For 8 crystals that contain copper, the table gives mean nearest-neighbour distance and density. The values come from PET-OMat-S calculations run in UPET 0.3.1. The mean atomic mass follows directly from each formula and is not a result of the calculations.

```
crystal	structure	mean atomic mass (u)	mean nearest-neighbour distance (Å)	density (g/cm³)
TiCuIrW	P4mm	122	2.615	13.852
CuPd	CsCl type	85	2.606	10.363
CoCuSbAs	P3m1	80	2.476	7.948
InNi2Cu	P-6m2	74	2.505	7.915
Al5Cu2Ru3	P2/m	57	2.566	6.995
Cr2Cu2C	P4/mmm	49	2.101	6.892
Li2AlCuAs2	R3m	42	2.464	4.087
NaCuCl2	P3m1	39	2.425	2.717
```

TiCuIrW and Cr2Cu2C mark the two ends of the range in mean nearest-neighbour distance, with 2.615 Å and 2.101 Å. As a rule, the entries with a higher density are also those with a larger mean nearest-neighbour distance. CoCuSbAs and Al5Cu2Ru3 go against this: CoCuSbAs has the higher density of the two (7.948 g/cm³ against 6.995 g/cm³), yet its mean nearest-neighbour distance is smaller, 2.476 Å against 2.566 Å.

Such calculations leave open whether all of these crystals can be made, since some exist only on paper.